Below you'll find density of states near the Fermi level and work function of 12 films that contain platinum, as calculated with PBE in Quantum ESPRESSO. The crystal structures had been relaxed with PBEsol before these calculations.

```
crystal         crystal structure                     film  DOS within 0.2 eV of the Fermi level (states/eV per atom)  work function (eV)
Co3PdPt2(110)                   –  11 Å, Pd at the surface                                                      1.277               4.733
AuPt(11-20)               WC type                    4.2 Å                                                      1.206               5.150
VNiPt(001)                      –   8 Å, Pt at the surface                                                      1.066               5.113
FeCoPt(100)                  Imm2                    6.6 Å                                                      1.018               4.513
Sc2ZnPt(110)              Heusler                    6.9 Å                                                      0.888               3.693
Fe3Co5Pt2(110)                  –  10 Å, Pt at the surface                                                      0.876               5.345
FePt(110)                  P4/mmm                   11.4 Å                                                      0.802               4.938
PdPtW(100)                   Imm2                    6.9 Å                                                      0.760               4.823
Au5Pt2(311)                     –   9 Å, Pt at the surface                                                      0.560               5.374
CdPtPb(110)                     –   9 Å, Cd at the surface                                                      0.466               4.170
PdPtSi2(100)               Pmn2_1                    5.3 Å                                                      0.392               4.692
MnPtSb(110)          half-Heusler                   10.9 Å                                                      0.368               4.531
```

Comparing work function with density of states near the Fermi level across the table, I don't see a clear pattern. Averaged over the 3 crystals that contain cobalt, the density of states near the Fermi level is 1.057 states/eV per atom, compared with 0.723 states/eV per atom for the rest.

Co3PdPt2(110) and PdPtSi2(100) have nearly the same work function (4.733 eV and 4.692 eV), yet their density of states near the Fermi level differs clearly, 1.277 states/eV per atom against 0.392 states/eV per atom. For MnPtSb(110) the density of states near the Fermi level is 0.368 states/eV per atom, the lowest in the set, whereas Co3PdPt2(110) reaches 1.277 states/eV per atom, the highest.